The table lists the minimum direct gaps of 15 crystals that contain nitrogen, calculated with RPBE in SIESTA 5.4.2. Prior relaxation of the structures used PBEsol. Unlike the other columns, the mean atomic mass comes directly from the formula, not from the calculations.

| crystal | mean atomic mass (u) | minimum direct gap (eV) |
|---|---|---|
| BN (wurtzite) | 12.4 | 8.475 |
| Li4PC2N3 (Amm2) | 12.5 | 2.508 |
| ZnN2O6 (Pa-3) | 21.0 | 3.470 |
| Si5GeN8 (R-3m) | 23.2 | 2.529 |
| Al5GaN6 (P3m1) | 24.1 | 3.687 |
| Sc5GaIn2N8 (Cm) | 39.8 | 1.127 |
| Y2AlGa3N6 (P3m1) | 41.5 | 1.552 |
| Sc3In2N5 (I4/mmm) | 43.5 | 0.604 |
| Y3ScGa2N6 (Cm) | 44.6 | 1.924 |
| ScInN2 (Pna2_1) | 46.9 | 2.452 |
| GeSn2N4 (P2_1/m) | 52.3 | 0.653 |
| GaInN2 (Pmn2_1) | 53.1 | 0.624 |
| Sn3N4 (P31c) | 58.9 | 0.519 |
| Sn3N4 (P6_3/m) | 58.9 | 0.250 |
| Ta3N5 (Cmcm) | 76.6 | 1.476 |

A larger minimum direct gap mostly goes with a lower mean atomic mass. ScInN2 departs from this trend: its minimum direct gap of 2.452 eV exceeds the 1.127 eV of Sc5GaIn2N8, yet its mean atomic mass of 46.9 u is higher than the 39.8 u of Sc5GaIn2N8. With 8.475 eV, BN shows the largest minimum direct gap. Sn3N4 (P6_3/m) shows the smallest, with 0.250 eV.